Carbon-doped crystals compared by change in volume per atom and substitution energy

Calculations with PBE in the unnamed plane-wave code give the change in volume per atom and substitution energy shown here. The set holds 11 carbon-doped crystals.

```json
[
  {"crystal": "Al2Ga2AsPN2", "crystal structure": "P2", "defect": "C-doped, cell of 32 atoms", "change in volume (%)": -3.3, "substitution energy (eV)": 1.511},
  {"crystal": "FeNiB2", "crystal structure": "Pmn2_1", "defect": "C-doped, cell of 32 atoms", "change in volume (%)": 0.3, "substitution energy (eV)": 1.965},
  {"crystal": "Si5Ge4Sn", "crystal structure": "Imm2", "defect": "C-doped, cell of 50 atoms", "change in volume (%)": -2.4, "substitution energy (eV)": 2.110},
  {"crystal": "SiGe7", "crystal structure": "P-43m", "defect": "C-doped, cell of 64 atoms", "change in volume (%)": -2.0, "substitution energy (eV)": 2.219},
  {"crystal": "TiZn3AgP4", "crystal structure": "P-43m", "defect": "C-doped, cell of 36 atoms", "change in volume (%)": -2.5, "substitution energy (eV)": 2.742},
  {"crystal": "Si3Ge3N8", "crystal structure": "P-6", "defect": "C-doped, cell of 42 atoms", "change in volume (%)": 0.9, "substitution energy (eV)": 2.852},
  {"crystal": "Mg2SiSnN4", "crystal structure": "I-4", "defect": "C-doped, cell of 40 atoms", "change in volume (%)": 0.9, "substitution energy (eV)": 3.564},
  {"crystal": "Li3N", "crystal structure": "P6/mmm", "defect": "C-doped, +1% biaxial strain in the (0001) plane, cell of 32 atoms", "change in volume (%)": 1.2, "substitution energy (eV)": 3.600},
  {"crystal": "Zr3N4", "crystal structure": "Fd-3m", "defect": "C-doped, cell of 28 atoms", "change in volume (%)": 0.7, "substitution energy (eV)": 3.711},
  {"crystal": "ScAlGa4N6", "crystal structure": "Cm", "defect": "C-doped, cell of 36 atoms", "change in volume (%)": 0.7, "substitution energy (eV)": 4.088},
  {"crystal": "Al3GaIn2N6", "crystal structure": "P3m1", "defect": "C-doped, cell of 36 atoms", "change in volume (%)": 1.0, "substitution energy (eV)": 4.159}
]
```

At the top of the range is C-doped Li3N, with the largest change in volume per atom: 1.2 %. At the bottom is C-doped Al2Ga2AsPN2, with −3.3 %. In most cases, the substitution energy is higher when the change in volume per atom is larger. This is a tendency, not a law.

C-doped FeNiB2 goes against this. Its change in volume per atom is larger than that of C-doped TiZn3AgP4, 0.3 % against −2.5 %. Yet its substitution energy is lower: 1.965 eV against 2.742 eV. C-doped Si3Ge3N8 and C-doped Zr3N4 also break the pattern. C-doped Si3Ge3N8 has the larger change in volume per atom, 0.9 % against 0.7 %. Yet its substitution energy is lower: 2.852 eV against 3.711 eV.